Density of states near the Fermi level and substitution energy for point defects in crystals that contain germanium

Here we look at 10 point defects in crystals that contain germanium. Their density of states near the Fermi level and substitution energy were calculated with r2SCAN, using the unnamed plane-wave code, and are collected in the table.

\begin{tabular}{lrrrr}
\hline
crystal & crystal structure & defect & DOS within 0.4 eV of the Fermi level (states/eV per atom) & substitution energy (eV) \\
\hline
WSiGe & C2/m & As-doped, cell of 36 atoms & 0.171 & 0.4 \\
Ni2Ge & P6\_3/mmc & Co-doped, cell of 36 atoms & 0.567 & 0.5 \\
MnAlGe & P4/nmm & In-doped, cell of 24 atoms & 0.369 & 0.9 \\
Cu2GeSe3 & Imm2 & P-doped, cell of 30 atoms & 0.226 & 0.6 \\
YGe3 & Cmcm & Hf-doped, cell of 32 atoms & 0.294 & 1.0 \\
LaIrGe3 & I4mm & Sb-doped, cell of 25 atoms & 0.308 & 0.4 \\
Co2Ni2Si7Ge & Fmm2 & In-doped, cell of 24 atoms & 0.223 & 1.6 \\
Hf2Ge & I4/mcm & As-doped, cell of 24 atoms & 0.373 & -0.6 \\
Ge3Sn5 & P-43m & P-doped, cell of 32 atoms & 0.119 & 0.3 \\
Pt2Ge & P-62m & Au-doped, cell of 27 atoms & 0.164 & 0.5 \\
\hline
\end{tabular}

In this set, no crystal has a substitution energy above that of In-doped Co2Ni2Si7Ge (1.6 eV), and none has one below that of As-doped Hf2Ge (−0.6 eV). In this table, the density of states near the Fermi level and the substitution energy show no clear relation. The density of states near the Fermi level is 0.226 states/eV per atom for P-doped Cu2GeSe3 and 0.223 states/eV per atom for In-doped Co2Ni2Si7Ge, nearly the same. The substitution energy, however, is 0.6 eV for the first and 1.6 eV for the second.

Each defect is neutral, and its energy is taken relative to the pure elements with which atoms are exchanged.